For 16 crystals of space group P2_1/c, the net spin moments per atom were calculated with r2SCAN using VASP, and the values are given below. Relaxation of the crystal structures was carried out earlier with PBE+U. The mean atomic mass is included for reference and follows from the formula rather than from the calculations.

| crystal | mean atomic mass (u) | net moment per atom (μB) |
|---|---|---|
| NaFeF4 | 26 | 0.000 |
| Rb2K2Ni2O5 | 41 | 0.000 |
| Co2NiAs2O8 | 35 | 0.000 |
| MnCuSe2O6 | 37 | 0.400 |
| K2MnFeF8 | 28 | 0.083 |
| LiCrF5 | 22 | 0.000 |
| Cd2CoReO6 | 57 | 0.200 |
| Na2LiFeF6 | 22 | 0.500 |
| Ca2MnIrO6 | 42 | 0.347 |
| Li2FeC2O6 | 17 | 0.000 |
| VMnHg2F10 | 50 | 0.429 |
| FeAgPO4 | 37 | 0.000 |
| Sr2MnMoO6 | 42 | 0.000 |
| FeNi2SbO6 | 39 | 0.100 |
| LiMn3O2F6 | 26 | 1.000 |
| Ti2MnAs2O10 | 31 | 0.333 |

The 7 crystals that contain manganese have a mean net spin moment per atom of 0.370 μB. For the others, the mean is 0.089 μB. The values show no evident connection between the mean atomic mass and the net spin moment per atom.